Below are the minimum direct gaps of 8 crystals of three elements. These were computed, not measured. We used PBEsol+D3(BJ) as run in PySCF 2.15.1. A prior relaxation with r2SCAN supplied the crystal structures. No calculation was needed for the mean atomic mass. The formula fixed it.

| crystal | mean atomic mass (u) | minimum direct gap (eV) |
|---|---|---|
| KBiS2 (R-3m) | 78.05 | 1.74 |
| LiInC (half-Heusler) | 44.59 | 0.16 |
| LiGaC (half-Heusler) | 29.56 | 1.84 |
| LiAlC (half-Heusler) | 15.31 | 3.54 |
| Sr2SeS (P4/mmm) | 71.57 | 2.58 |
| AlAgS2 (P3m1) | 49.74 | 1.73 |
| Al4SbAs3 (Amm2) | 56.81 | 0.73 |
| Al4As3P (Amm2) | 45.46 | 1.37 |

Knowing the mean atomic mass did not help to predict the minimum direct gap here. The two were not clearly related. Of all the crystals, LiAlC reached the largest minimum direct gap: 3.54 eV. LiInC had the smallest minimum direct gap: 0.16 eV.